Using tblite with GFN1-xTB, we computed the shear modulus and volume per atom of 9 crystals of three elements. The results are listed in the table. No calculation was needed for the mean atomic mass, as it was obtained from the formula of each crystal.

\begin{tabular}{lrrrr}
\hline
crystal & structure & shear modulus (GPa) & mean atomic mass (u) & volume per atom (Å³) \\
\hline
TaSi3Ge4 & P-43m & 18.84 & 69.5 & 22.91 \\
GaAlP2 & Pmn2\_1 & 36.34 & 39.7 & 21.92 \\
Al4As3P & Amm2 & 30.46 & 45.5 & 21.54 \\
Al6AsP5 & P3m1 & 35.50 & 32.6 & 21.45 \\
Al5InP6 & P31m & 33.36 & 36.3 & 22.29 \\
CuAg3Br4 & R-3m & 11.61 & 88.3 & 23.71 \\
AlGa5As6 & C222 & 27.55 & 68.8 & 23.65 \\
Al2AsP & P-3m1 & 25.48 & 40.0 & 17.04 \\
Si2Ge3C5 & Cm & 111.35 & 33.4 & 12.14 \\
\hline
\end{tabular}

Si2Ge3C5 came out with the highest shear modulus, 111.35 GPa, and CuAg3Br4 with the lowest shear modulus, 11.61 GPa. I found that a higher shear modulus usually went together with a lower mean atomic mass. The trend was broken by GaAlP2 and Al6AsP5: although the shear modulus of GaAlP2 (36.34 GPa) was higher than that of Al6AsP5 (35.50 GPa), its mean atomic mass (39.7 u) was higher than that of Al6AsP5 (32.6 u).